We calculated the minimum direct gap and effective hole mass of 12 crystals of three elements. The method was RPBE, and the program was PySCF. The crystal structures were relaxed beforehand with PBEsol. Unlike the other columns, the mean atomic mass is not computed. It is fixed by the composition.

```
crystal          structure  mean atomic mass (u)  minimum direct gap (eV)  hole mass (mₑ)
BaCa2S3              P-3m1                    52                     2.76           0.488
BiSbTe3               Pnma                   143                     0.39           0.167
CaPbTe2               R-3m                   126                     1.52           0.251
Al4AsP3                R3m                    34                     2.39           0.350
PbTiO3    cubic perovskite                    61                     1.55           0.410
Sc5GaN6               P2/m                    32                     0.35           0.388
TiSnO3    cubic perovskite                    43                     1.14           0.349
LiAgCl2             P4/mmm                    46                     3.86           0.605
TiCdN2                R-3m                    47                     1.18           0.327
ZrSn3C4              P-43m                    62                     2.23           0.725
Cd2PbS3                 Cc                    88                     2.12           1.057
Al3SbAs2              P3m1                    59                     0.74           0.235
```

In this table, minimum direct gap and effective hole mass mostly rise together. A few crystals may depart from this. An example against the trend is CaPbTe2. Its minimum direct gap of 1.52 eV exceeds the 0.35 eV of Sc5GaN6. Its effective hole mass of 0.251 mₑ is nonetheless smaller than that of Sc5GaN6, which is 0.388 mₑ. The minimum direct gap of LiAgCl2 is the largest in this set, at 3.86 eV. At the other end, Sc5GaN6 has a minimum direct gap of 0.35 eV.